# Films that contain selenium compared by electron affinity, band gap and ionisation energy

Below are 9 films that contain selenium. The electron affinity, band gap and ionisation energy shown for them are PBEsol results from GPAW. The geometries were fixed in advance. They had been relaxed with r2SCAN.

\begin{tabular}{lrrrrr}
\hline
crystal & crystal structure & film & electron affinity (eV) & band gap (eV) & ionisation energy (eV) \\
\hline
Ca3SeS2(11-20) & P-6m2 & 4.0 Å & 2.473 & 2.87 & 5.3 \\
ZnBeCdSe3(11-20) & P3m1 & 7.9 Å & 3.852 & 1.97 & 5.8 \\
Zn2BeSe2S(11-20) & P3m1 & 9.5 Å & 3.418 & 2.36 & 5.8 \\
MgPb2Te2Se(110) & I4mm & 9.4 Å & 3.911 & 0.70 & 4.6 \\
BiAsSe(110) & Pnma & 8.7 Å & 3.683 & 0.90 & 4.6 \\
GeSnTeSe(11-20) & R3m & 6.3 Å & 4.059 & 0.72 & 4.8 \\
SrMgSe2(110) & P4/mmm & 8.9 Å & 3.761 & 0.85 & 4.6 \\
Na2Se(110) & antifluorite & 9.7 Å & 2.564 & 2.05 & 4.6 \\
Cd3TeSe2(10-10) & P6\_3mc & 3.8 Å & 3.673 & 1.69 & 5.4 \\
\hline
\end{tabular}

In the table, Ca3SeS2(11-20) has the largest band gap. That value is 2.87 eV. At the other end sits MgPb2Te2Se(110), with 0.70 eV. Now compare the band gap with the electron affinity. Crystals whose band gap is larger mostly have a smaller electron affinity. This is a tendency, not a strict rule. ZnBeCdSe3(11-20) and BiAsSe(110) break the pattern. The band gap of ZnBeCdSe3(11-20) is larger: 1.97 eV against 0.90 eV. But its electron affinity is larger: 3.852 eV against 3.683 eV. 3 of the crystals contain tellurium. Their average band gap comes to 1.04 eV. The other crystals average 1.83 eV.